### Crystals that contain sulfur: Poisson's ratio and volume per atom

We ran rVV10 calculations in the unnamed code for 10 crystals that contain sulfur and report their Poisson's ratio and volume per atom in the following table. No calculation was needed for the mean atomic mass, which is given by the formula.

```
crystal     structure  Poisson's ratio  volume per atom (Å³)  mean atomic mass (u)
H2SeC6S2I2        P-1            0.282                17.775                  36.2
Al2Si2TeS        P2/m            0.304                24.924                  45.0
TiSeS          P6_3mc            0.277                21.343                  53.0
Ge2SeS         P2_1/m            0.265                23.633                  64.1
Ge2SeS             P1            0.264                23.681                  64.1
TiSn2Te2S4       C2/m            0.269                26.529                  74.3
Ta3NbS8         P-3m1            0.238                19.992                  74.4
Sb2Se2S          R-3m            0.256                27.116                  86.7
HgS            P3_221            0.273                25.067                 116.3
Bi2Se2S          R-3m            0.260                28.846                 121.6
```

As a rule, the Poisson's ratio tends to be lower where the mean atomic mass is higher. Compare HgS and Ge2SeS (P1): HgS has a higher mean atomic mass, 116.3 u against 64.1 u, and still its Poisson's ratio of 0.273 is higher than the 0.264 of Ge2SeS (P1). Bi2Se2S and Ta3NbS8 are another exception. Bi2Se2S has the higher mean atomic mass (121.6 u against 74.4 u), yet its Poisson's ratio is higher than that of Ta3NbS8 (0.260 against 0.238). Al2Si2TeS has the highest Poisson's ratio in the table, 0.304, and Ta3NbS8 the lowest, 0.238.